**Values of minimum direct gaps for a set of crystals that contain oxygen**

Here are 10 crystals that contain oxygen with their minimum direct gaps, calculated with PBE+D3(BJ) using VASP. Before these calculations, I relaxed the structures with PBEsol. The mean atomic mass in the table is not a calculated result. It follows directly from the formula.

| crystal | mean atomic mass (u) | minimum direct gap (eV) |
|---|---|---|
| MgZn4CdO6 (Cm) | 41.19 | 0.821 |
| Ba8As4H2O (I4/mmm) | 94.42 | 0.562 |
| ZnGa4CdO8 (F-43m) | 41.76 | 2.110 |
| SiO2 (I-42d) | 20.03 | 5.840 |
| Mg2ZnO3 (P-3m1) | 27.00 | 3.212 |
| AgAuO (Cmme) | 106.95 | 0.610 |
| CO2 (P3_121) | 14.67 | 6.388 |
| Li12Au4SO11 (Amm2) | 38.54 | 1.715 |
| SiO2 (Pna2_1) | 20.03 | 5.749 |
| Ba8P4H2O (I4/mmm) | 82.70 | 0.580 |

Broadly speaking, a crystal with a higher mean atomic mass has a smaller minimum direct gap, but the pattern is not strict. ZnGa4CdO8 doesn't follow this. Its mean atomic mass is higher than that of MgZn4CdO6 (41.76 u against 41.19 u), yet its minimum direct gap, 2.110 eV, is larger than the 0.821 eV of MgZn4CdO6. Looking at minimum direct gap, CO2 comes out highest at 6.388 eV and Ba8As4H2O lowest at 0.562 eV.